## Surface energy and mean nearest-neighbour distance of films with (010) faces that contain oxygen from calculation

The surface energy and mean nearest-neighbour distance in this table belong to 11 films with (010) faces that contain oxygen and result from calculations with PET-OMat-S in UPET.

\begin{tabular}{lrrrr}
\hline
crystal & crystal structure & film & surface energy (J/m²) & mean nearest-neighbour distance (Å) \\
\hline
TiO2(010) & Pbca & 4.6 Å & 0.6 & 1.8325 \\
Ta2O5(010) & Pmmn & 13.1 Å & 0.6 & 1.9376 \\
YTaO4(010) & P2/c & 10.8 Å & 0.6 & 1.9711 \\
ZrO2(010) & P2\_1/c & 5.2 Å & 2.2 & 1.9791 \\
Ta3WO8(010) & Cmmm & 3.5 Å & 1.3 & 1.9853 \\
InMoO4(010) & Cmmm & 10.2 Å & 0.6 & 2.0125 \\
HfSnO4(010) & Cmmm & 10.4 Å & 1.2 & 2.0362 \\
Sr2CuO3(010) & Immm & 5.9 Å & 1.0 & 2.1322 \\
Mg4CdO5(010) & Immm & 6.5 Å & 0.7 & 2.1483 \\
Mg3Cd2O5(010) & Immm & 4.4 Å & 0.6 & 2.1686 \\
Pb2O3(010) & P2\_1/c & 11.5 Å & 0.5 & 2.1836 \\
\hline
\end{tabular}

Knowing the surface energy of a crystal here tells you little about its mean nearest-neighbour distance. Pb2O3(010) has the largest mean nearest-neighbour distance in the table, 2.1836 Å, and TiO2(010) has the smallest, 1.8325 Å.